This table collects 11 sulfur-doped crystals that contain chlorine. Their maximum gap near the Fermi level and change in volume per atom were calculated with GPAW 26.7.0 at the PBEsol level.

| crystal | crystal structure | defect | max. gap near the Fermi level (eV) | change in volume (%) |
|---|---|---|---|---|
| K3BaSe2Cl | P4/mmm | S-doped, cell of 28 atoms | 1.32 | -0.201 |
| Li2BrCl | Imma | S-doped, cell of 32 atoms | 4.27 | -0.852 |
| Sr2H2BrCl | P4mm | S-doped, cell of 24 atoms | 2.70 | 0.074 |
| CsCl | rock salt | S-doped, cell of 32 atoms | 3.69 | 0.205 |
| LiCl | Immm | S-doped, +1.5% biaxial strain in the (110) plane, cell of 54 atoms | 4.88 | -0.392 |
| Rb2ICl | P4/mmm | S-doped, cell of 32 atoms | 2.98 | 0.115 |
| Ca2AsCl | P3m1 | S-doped, cell of 36 atoms | 1.64 | -0.698 |
| Cs3Sb2Cl9 | P321 | S-doped, cell of 28 atoms | 1.60 | -1.841 |
| Cs2BrCl | P4/mmm | S-doped, +1.2% biaxial strain in the (001) plane, cell of 32 atoms | 3.71 | 0.114 |
| CuCl | zinc blende | S-doped, cell of 32 atoms | 0.61 | -0.093 |
| CsICl2 | R-3m | S-doped, cell of 32 atoms | 1.61 | -1.440 |

The change in volume per atom spans from -1.841 % for S-doped Cs3Sb2Cl9 up to 0.205 % for S-doped CsCl. We see no clear connection between maximum gap near the Fermi level and change in volume per atom across these crystals.